### Table of minimum direct gap, electron affinity and ionisation energy for films with (010) faces

The 9 films with (010) faces in this table are compared by minimum direct gap, electron affinity and ionisation energy. The calculations used PBE+D3 and were run in SIESTA. Before these calculations, the structures had been relaxed with a different method, PBE.

| crystal | crystal structure | film | minimum direct gap (eV) | electron affinity (eV) | ionisation energy (eV) |
|---|---|---|---|---|---|
| Cs2BrCl(010) | C2/m | 7.7 Å | 3.9 | 0.90 | 4.80 |
| Mg4CdO5(010) | Immm | 4.4 Å | 2.2 | 2.78 | 5.00 |
| Ca2PbO4(010) | Pbam | 14.9 Å | 1.7 | 3.41 | 4.91 |
| Al2AsP(010) | Cm | 4.0 Å | 2.2 | 3.53 | 5.66 |
| ZnCdHgS3(010) | Cm | 8.1 Å | 1.7 | 4.07 | 5.76 |
| AlGa3S6(010) | Cm | 3.7 Å | 1.4 | 4.07 | 5.46 |
| Cd3TeSeS(010) | Imm2 | 8.8 Å | 1.3 | 4.10 | 5.43 |
| AlInO3(010) | Cc | 6.1 Å | 2.0 | 4.35 | 6.37 |
| Au2S3(010) | Fdd2 | 10.8 Å | 0.2 | 4.91 | 5.12 |

No crystal in the table exceeds the minimum direct gap of Cs2BrCl(010), which is 3.9 eV, and none falls below that of Au2S3(010), which is 0.2 eV. In most of the table, where the electron affinity is larger, the minimum direct gap is smaller. Compare AlInO3(010) (electron affinity 4.35 eV, minimum direct gap 2.0 eV) with AlGa3S6(010) (electron affinity 4.07 eV, minimum direct gap 1.4 eV). The electron affinity is larger for AlInO3(010), but the minimum direct gap is larger, contrary to the tendency. The mean minimum direct gap is 1.1 eV for the 4 crystals that contain sulfur and 2.4 eV for all others.